**Point defects in crystals that contain oxygen: maximum atomic spin moment and density of states near the Fermi level**

Calculations with PBEsol, performed in SIESTA, provide the maximum atomic spin moment and density of states near the Fermi level of 11 point defects in crystals that contain oxygen, which are shown in the table. All structures had first been relaxed using r2SCAN, and these calculations start from the relaxed geometries.

| crystal | crystal structure | defect | max. spin moment of an atom (μB) | DOS within 0.4 eV of the Fermi level (states/eV per atom) |
|---|---|---|---|---|
| Y3TiO6 | P-62m | 16.7% P | 0.000 | 0.01 |
| Zn2CdCuO4 | P3m1 | 25% F | 0.000 | 0.24 |
| Cu3Sn4O12 | Im-3 | 25% Ge | 0.167 | 0.34 |
| TaNbV2O8 | Cmm2 | V vacancy (site 2 of 2), cell of 23 atoms | 1.157 | 0.26 |
| VO2 | P4_2/mnm | Ag-doped, cell of 24 atoms | 1.285 | 0.38 |
| NbV3O8 | Cmmm | O interstitial, cell of 25 atoms | 1.448 | 0.36 |
| Sr2TiFeO6 | Fm-3m | Ba-doped, cell of 40 atoms | 1.861 | 0.39 |
| Mn2ZnO6 | P-31m | O vacancy, cell of 26 atoms | 2.364 | 0.39 |
| Ba2NbFeO6 | P4/mmm | 16.7% Cl | 3.413 | 0.26 |
| Sr2Fe2Se2OF2 | I4/mmm | Fe interstitial, cell of 37 atoms | 3.470 | 0.40 |
| Fe2O3 | R-3c | 8.33% P | 3.645 | 0.86 |

Of all the entries, Y3TiO6 with 16.7% P shows the lowest density of states near the Fermi level and Fe2O3 with 8.33% P the highest, with values of 0.01 states/eV per atom and 0.86 states/eV per atom respectively. As a rule, though not without exceptions, the crystals whose density of states near the Fermi level is higher are also those whose maximum atomic spin moment is larger. A case that does not fit is that of Ag-doped VO2 and Ba2NbFeO6 with 16.7% Cl. The density of states near the Fermi level is 0.38 states/eV per atom for Ag-doped VO2 and 0.26 states/eV per atom for Ba2NbFeO6 with 16.7% Cl, and the maximum atomic spin moment is 1.285 μB and 3.413 μB, so the crystal with the higher density of states near the Fermi level here has the smaller maximum atomic spin moment.